Each of the 7 lithium interstitials in crystals that contain selenium in this table comes with its maximum shift of a host atom and defect formation energy, as calculated with MACE-MPA-0 in MACE 0.3.16.

| crystal | crystal structure | defect | max. shift of a host atom (Å) | defect formation energy (eV) |
|---|---|---|---|---|
| BaGa4Se7 | Pc | Li interstitial, cell of 25 atoms | 1.304 | -1.48 |
| PbSe | rock salt | Li interstitial, cell of 33 atoms | 0.271 | -0.80 |
| SnSe | rock salt | Li interstitial, cell of 33 atoms | 0.276 | -0.71 |
| Cd5Te2SeS2 | R3m | Li interstitial, cell of 31 atoms | 0.205 | -0.70 |
| LiCrSeS | R3m | Li interstitial, cell of 29 atoms | 0.468 | -0.57 |
| Mg4TeSe2S | Cm | Li interstitial, cell of 33 atoms | 0.180 | -0.21 |
| BeSe | zinc blende | Li interstitial, cell of 33 atoms | 0.115 | 0.22 |

The maximum shift of a host atom generally moves against the defect formation energy. Crystals with a higher defect formation energy mostly show a smaller maximum shift of a host atom, even if not all of them do. The Li interstitial in LiCrSeS and the Li interstitial in PbSe go against this trend. The Li interstitial in LiCrSeS has the higher defect formation energy (-0.57 eV against -0.80 eV), yet its maximum shift of a host atom is larger, at 0.468 Å against 0.271 Å. Of all the crystals here, the Li interstitial in BeSe has the highest defect formation energy (0.22 eV) and the Li interstitial in BaGa4Se7 the lowest (-1.48 eV).